**Crystals that contain vanadium: minimum optical phonon frequency, maximum zone-centre phonon frequency without LO shift and mean nearest-neighbour distance**

Each row of the table is one of 12 crystals that contain vanadium. The columns give the minimum optical phonon frequency, maximum zone-centre phonon frequency without LO shift and mean nearest-neighbour distance from MACE-MPA-0+D3(BJ) calculations. MACE was used for all of them.

| crystal | structure | min. optical phonon at Γ (cm⁻¹) | max. phonon at Γ, no LO shift (cm⁻¹) | mean nearest-neighbour distance (Å) |
|---|---|---|---|---|
| ErYV2O8 | I-4 | 120.2 | 808.5 | 1.85 |
| Li2NbVO6 | R-3 | -209.3 | 843.2 | 1.92 |
| VCu3Te4 | P-43m | 56.9 | 262.8 | 2.54 |
| TiVO4 | P2_1/m | 21.1 | 959.6 | 1.82 |
| VCu3S4 | P-43m | 94.3 | 426.6 | 2.24 |
| VFeSb | half-Heusler | 198.8 | 234.1 | 2.48 |
| HfTi2VO8 | Pmm2 | -122.0 | 702.5 | 1.94 |
| CaTaVO6 | F-43m | -149.1 | 929.4 | 1.98 |
| VAlO4 | Cmmm | -218.1 | 768.2 | 1.89 |
| Hf2TiVO8 | Cm | 73.7 | 875.5 | 1.90 |
| Li2TaVO6 | R-3 | -120.1 | 857.6 | 1.92 |
| Sr2VBiO6 | I4/m | -81.9 | 690.9 | 2.08 |

Look at the mean nearest-neighbour distance and the maximum zone-centre phonon frequency without LO shift side by side. Where the mean nearest-neighbour distance is larger, the maximum zone-centre phonon frequency without LO shift is mostly lower. An exception appears with CaTaVO6 and VAlO4. Of the two, CaTaVO6 has the larger mean nearest-neighbour distance: 1.98 Å versus 1.89 Å. Its maximum zone-centre phonon frequency without LO shift, however, is higher: 929.4 cm⁻¹ versus 768.2 cm⁻¹. VCu3Te4 has the largest mean nearest-neighbour distance here, 2.54 Å. TiVO4 has the smallest, 1.82 Å. In the phonon table, a negative frequency stands for an imaginary one. An imaginary frequency means that the structure is not stable in this form.